# Density, mean nearest-neighbour distance and longitudinal speed of sound for a set of crystals that contain zinc

Using PET-MAD-S 1.6+D3(BJ) in UPET, I worked out the density, mean nearest-neighbour distance and longitudinal speed of sound for 13 crystals that contain zinc, and these calculated values make up the table below.

```
crystal,structure,density (g/cm³),mean nearest-neighbour distance (Å),longitudinal speed of sound (km/s)
ZnSiN2,R3m,4.9,1.7713,8.157
ZnS,P6_222,4.6,2.3607,5.656
Mg2Zn3SeS4,R3m,3.6,2.3644,5.341
Zn2GaCuS4,I-42m,4.3,2.2918,5.319
ZnAlInS4,I-4,3.6,2.3017,4.768
MgZnSe2,P3m1,4.3,2.4740,4.419
Zn2GeSe2S2,P-42m,4.5,2.3072,4.236
Zn3Te2S,I-4m2,5.4,2.4987,4.186
Zn2Cd4TeS5,P3m1,4.9,2.4497,4.153
ZnTe,wurtzite,5.7,2.6287,3.780
Zn2Cd4Te3S3,C2,5.4,2.5143,3.748
Mg2ZnCdTe4,P-4m2,4.8,2.7317,3.565
ZnCd2Te3,Cmc2_1,5.8,2.6931,3.302
```

There is a general tendency for the mean nearest-neighbour distance to be smaller where the longitudinal speed of sound is higher. One exception concerns ZnS and Zn2GaCuS4. The longitudinal speed of sound is higher for ZnS (5.656 km/s) than for Zn2GaCuS4 (5.319 km/s), while the mean nearest-neighbour distance of ZnS, at 2.3607 Å, is larger than that of Zn2GaCuS4, at 2.2918 Å.